## Computed formation energy and Debye temperature for crystals of four elements

Here we compare 10 crystals of four elements by their formation energy and Debye temperature. Every value comes from a PET-OMat-S calculation in UPET.

| crystal | formation energy (eV/atom) | elastic Debye temperature (K) |
|---|---|---|
| K2NaAlP2 (Ibam) | -0.56 | 319.62 |
| CdSnPbS3 (P3m1) | -0.48 | 210.82 |
| YRh2ReSi2 (Cmmm) | -0.73 | 419.62 |
| ZrHfAlPt (F-43m) | -0.38 | 89.15 |
| Ta5NbC2N4 (Imm2) | -0.90 | 533.25 |
| ZrHf2CN2 (Pm) | -1.58 | 530.07 |
| CoNi2Sn2S2 (C2/m) | -0.37 | 307.71 |
| HfNi4AsP (Cmmm) | -0.63 | 385.37 |
| ZnIn2SeS3 (Cm) | -0.63 | 242.52 |
| Al3Ga3As2P4 (Pmm2) | -0.48 | 417.56 |

Crystals with a higher Debye temperature mostly have a lower formation energy. With a Debye temperature of 417.56 K, Al3Ga3As2P4 outranks ZnIn2SeS3 at 242.52 K. Its formation energy, however, comes out higher: -0.48 eV/atom for Al3Ga3As2P4 against -0.63 eV/atom for ZnIn2SeS3.